The values in the table were not taken from experiment but calculated with r2SCAN+D3(BJ) in VASP: they gave the densities of states near the Fermi level of 8 crystals of three elements. Before these calculations, the crystal structures had been relaxed with LDA. Only the mean atomic mass was independent of the calculations, being fixed by the formula of each crystal.

```
crystal          DOS within 0.2 eV of the Fermi level (states/eV per atom)  mean atomic mass (u)
Al2AsN (Pmn2_1)                                                      0.068                 35.72
Zn3TeC (Pmmm)                                                        0.199                 67.15
MgCuHg (Imma)                                                        0.295                 96.15
Cu2NF (P-4m2)                                                        0.301                 40.02
AgAuSb2 (Cmmm)                                                       0.367                137.09
BaCu3O4 (Cmmm)                                                       0.376                 49.00
Cu2NCl (C2)                                                          0.394                 44.14
Cu2IN (I-4m2)                                                        0.625                 67.00
```

Reading down the column, we found the highest density of states near the Fermi level for Cu2IN (0.625 states/eV per atom) and the lowest density of states near the Fermi level for Al2AsN (0.068 states/eV per atom). The mean atomic mass did not follow the density of states near the Fermi level in any clear way here. Averaged over the 5 crystals that contain copper, the density of states near the Fermi level was 0.398 states/eV per atom. The remaining crystals averaged 0.211 states/eV per atom.